# Minimum optical phonon frequency and maximum zone-centre phonon frequency without LO shift: calculated values for crystals of three elements

The 9 crystals of three elements in this table are compared by minimum optical phonon frequency and maximum zone-centre phonon frequency without LO shift. The calculations used PET-OMAD-S and were run in UPET. The mean atomic mass is not a calculated result. It follows directly from the chemical formula.

| crystal | mean atomic mass (u) | min. optical phonon at Γ (cm⁻¹) | max. phonon at Γ, no LO shift (cm⁻¹) |
|---|---|---|---|
| B3Sb2N5 (R3m) | 34.6 | -34 | 1142.31 |
| GeSn2C2 (Imm2) | 66.8 | -285 | 789.61 |
| Ga3B2P5 (R3m) | 38.6 | 63 | 713.08 |
| ZrCo3B2 (P6/mmm) | 48.3 | 141 | 654.65 |
| Sc5PN4 (C2/m) | 31.2 | 135 | 570.67 |
| LiZnCu2 (Heusler) | 49.9 | 131 | 427.80 |
| Y2AuP3 (P-6m2) | 78.0 | -32 | 276.62 |
| HfPdGe (P4/nmm) | 119.2 | 75 | 230.99 |
| GaInSb2 (Cm) | 107.0 | 33 | 205.48 |

B3Sb2N5 has the highest maximum zone-centre phonon frequency without LO shift in the table (1142.31 cm⁻¹). The lowest maximum zone-centre phonon frequency without LO shift is found for GaInSb2 (205.48 cm⁻¹). As a rule, a higher maximum zone-centre phonon frequency without LO shift goes with a lower mean atomic mass, though not in every case. The tendency does not hold for GeSn2C2 and Sc5PN4. The maximum zone-centre phonon frequency without LO shift of GeSn2C2, 789.61 cm⁻¹, is higher than that of Sc5PN4, 570.67 cm⁻¹, but its mean atomic mass, 66.8 u, is higher than the 31.2 u of Sc5PN4. The 3 crystals that contain boron have a mean maximum zone-centre phonon frequency without LO shift of 836.68 cm⁻¹. For the others the mean is 416.86 cm⁻¹. By convention, the table reports imaginary phonon frequencies as negative numbers. Any such value means that this form of the structure is not stable.